This table contains 8 point defects in crystals that contain oxygen. Their gap between filled and empty levels, outward shift of the neighbours and defect formation energy were computed with PBEsol in VASP.

```
crystal    crystal structure                                                              defect  gap between filled and empty levels (eV)  mean outward shift of neighbours (Å)  defect formation energy (eV)
TiSnPb2O6               Amm2                           O vacancy (site 4 of 5), cell of 29 atoms                                      1.60                                 −0.31                          3.43
AlGaO3                   R-3                                 Ga-on-Al antisite, cell of 40 atoms                                      3.92                                  0.05                          3.06
Na3Cu5O4                  Cm                          O vacancy (next to 2 Cu), cell of 23 atoms                                      0.78                                 −0.05                          3.85
Ca3SnO                 Pm-3m                                         O vacancy, cell of 34 atoms                                      0.00                                  0.07                          6.77
HfTi3O8                   Cm                   Hf-on-Ti antisite (site 3 of 3), cell of 36 atoms                                      2.43                                  0.08                         −1.40
CdO                     Imm2  O vacancy, −1% biaxial strain in the (110) plane, cell of 31 atoms                                      1.09                                 −0.26                          2.29
La5YO9                    R3                          La vacancy (site 3 of 3), cell of 29 atoms                                      0.00                                  0.16                         12.89
ZrHfO4                 P-4m2                                 Zr-on-Hf antisite, cell of 24 atoms                                      4.15                                  0.02                          0.29
```

The gap between filled and empty levels and the outward shift of the neighbours vary largely independently of each other in the table. Among the crystals listed, the La vacancy in La5YO9 has the largest outward shift of the neighbours, at 0.16 Å, and the O vacancy in TiSnPb2O6 the smallest, at −0.31 Å.

Defect energies are stated for neutral defects, with atoms exchanged with the pure elements.